**Calculated density and volume per atom of crystals that contain indium**

Calculated values of density and volume per atom for 12 crystals that contain indium follow. Method: PBEsol. Program: the unnamed code. The mean atomic mass is not calculated but follows from the formula.

```
crystal        structure  mean atomic mass (u)  density (g/cm³)  volume per atom (Å³)
InSn2                 P2                   117             7.30                  26.7
HfIn2PbO4          P-3m1                    85             6.92                  20.4
InAgSeS             P3m1                    83             6.80                  20.4
Ga2InN3             C222                    49             6.49                  12.6
AlInSn4O2          P-6m2                    81             6.35                  21.2
GaIn2B3Sb6          P3m1                    89             6.04                  24.3
Ti4In2SiO          P-3m1                    58             5.99                  16.1
AlIn2SbN2             Pm                    68             5.95                  18.9
Sc2In2BN5             Cm                    40             5.54                  12.0
Sc3AlInN5            R3m                    35             5.30                  10.9
AlGa2InSb2As2         Pm                    84             5.20                  26.9
YAl3In2N6             Cm                    40             5.10                  13.1
```

AlGa2InSb2As2 has the largest volume per atom in the table (26.9 Å³), Sc3AlInN5 the smallest volume per atom (10.9 Å³). Where the mean atomic mass is higher, the volume per atom is mostly larger as well. GaIn2B3Sb6 and AlGa2InSb2As2 run against the tendency. GaIn2B3Sb6 has the higher mean atomic mass, 89 u against 84 u, yet the smaller volume per atom, 24.3 Å³ against 26.9 Å³. Mean volume per atom: 13.5 Å³ for the 5 crystals that contain nitrogen, 22.3 Å³ for the rest. For HfIn2PbO4 the mean atomic mass is 85 u and the volume per atom is 20.4 Å³. For AlGa2InSb2As2 they are 84 u and 26.9 Å³, so only the volume per atom differs clearly.